Here we look at 6 point defects in crystals that contain lithium. Their outward shift of the neighbours and density of states near the Fermi level were calculated in VASP 6.6.1 with LDA, and the table below shows the results.

| crystal | crystal structure | defect | mean outward shift of neighbours (Å) | DOS within 0.4 eV of the Fermi level (states/eV per atom) |
|---|---|---|---|---|
| Li6FeNiN4 | I222 | Li vacancy (next to 4 N), cell of 23 atoms | 0.076 | 0.301 |
| Li7Sn2 | Cmmm | Li-on-Sn antisite (next to 13 Li and 1 Sn), cell of 36 atoms | 0.071 | 0.217 |
| LiMg2Ga | Heusler | Li-on-Ga antisite, cell of 32 atoms | -0.024 | 0.234 |
| Li4Mg3Cd | R-3m | Mg vacancy (8-fold site), cell of 31 atoms | -0.149 | 0.358 |
| Li2GaRh | F-43m | Rh vacancy, cell of 31 atoms | -0.037 | 0.333 |
| LiInO | Cmmm | Li vacancy, −0.8% biaxial strain in the (110) plane, cell of 23 atoms | 0.134 | 0.194 |

The outward shift of the neighbours is largest for the Li vacancy in LiInO, at 0.134 Å, and smallest for the Mg vacancy in Li4Mg3Cd, at -0.149 Å. There is a general tendency in the table for the density of states near the Fermi level to decrease as the outward shift of the neighbours increases. Not every pair follows the trend. Compare the Li vacancy in Li6FeNiN4 and the Li-on-Sn antisite in Li7Sn2: the outward shift of the neighbours is 0.076 Å for the Li vacancy in Li6FeNiN4 and 0.071 Å for the Li-on-Sn antisite in Li7Sn2, while the density of states near the Fermi level is 0.301 states/eV per atom and 0.217 states/eV per atom, so here the density of states near the Fermi level is higher for the crystal whose outward shift of the neighbours is larger.